The electron affinity, minimum direct gap and ionisation energy of 11 single layers are listed below. They were computed with PySCF 2.15.1, using LDA. These calculations start from structures relaxed with PBEsol.

```
crystal,electron affinity (eV),minimum direct gap (eV),ionisation energy (eV)
ZrHfSe4,5.4,0.356,5.707
Sn4TeSe3,3.8,0.583,4.359
SrBiSe2F,5.0,0.643,5.671
BiSb3Te6,4.5,0.893,5.230
GeSnBi4Se8,5.1,0.918,5.496
BiSb3Se6,5.0,0.924,5.572
BiSb3S6,5.3,1.061,5.895
PtSnSe4,4.8,1.252,5.682
NbReS4,4.4,1.504,5.887
PtSe2,4.3,1.565,5.724
LiBiBr4,4.9,2.677,7.425
```

Crystals with a higher ionisation energy mostly have a larger minimum direct gap as well. There are exceptions. ZrHfSe4 does not fit the pattern when set beside GeSnBi4Se8. Its ionisation energy is higher (5.707 eV against 5.496 eV). Its minimum direct gap is smaller (0.356 eV against 0.918 eV). Likewise, BiSb3S6 has a higher ionisation energy than PtSe2 (5.895 eV and 5.724 eV). Its minimum direct gap does not follow. It is smaller, with 1.061 eV for BiSb3S6 and 1.565 eV for PtSe2. The minimum direct gap of LiBiBr4 is 2.677 eV, the largest in the table. The minimum direct gap of ZrHfSe4 is 0.356 eV, the smallest.